### Density, shear modulus and bulk modulus for a set of crystals that contain scandium

For 17 crystals that contain scandium we tabulate the density, shear modulus and bulk modulus. These are computed results, obtained with MACE-MPA-0+D3(BJ) using MACE 0.3.16.

```
crystal      structure  density (g/cm³)  shear modulus (GPa)  bulk modulus (GPa)
Y2Sc9GaN12        C2/m            4.872                144.1              191.32
LaScAl2O6       P4/mmm            5.460                112.3              206.74
ScAlO3              Cm            3.783                 77.6              134.96
K2LaScTe4         C2/m            4.657                 17.4               28.37
Sc3In2N5          R-3m            6.150                118.0              191.84
Sc2ZnO4         spinel            4.331                 71.9              169.40
ScGa2InO6        P-3m1            5.719                 75.9              173.08
ScBiSb2Te6          Pm            6.642                 18.4               31.78
YScHf2O7            C2            5.969                 26.5               99.37
YScO3              R32            4.583                 71.1              154.48
LaScNb2O8           C2            5.487                 50.0              142.16
ScAlInN3        P2_1/m            5.903                124.7              223.36
YScN2               C2            5.203                149.0              194.93
ScTa3O9           Pnma            8.306                 74.0               91.78
ScN           P6_3/mmc            3.745                 80.5              177.25
ScAl2Ag3O6        C2/m            5.953                 62.9              151.38
La4Sc3InO12        P-1            6.144                 75.5              159.38
```

The bulk modulus and the density show no obvious connection across these crystals.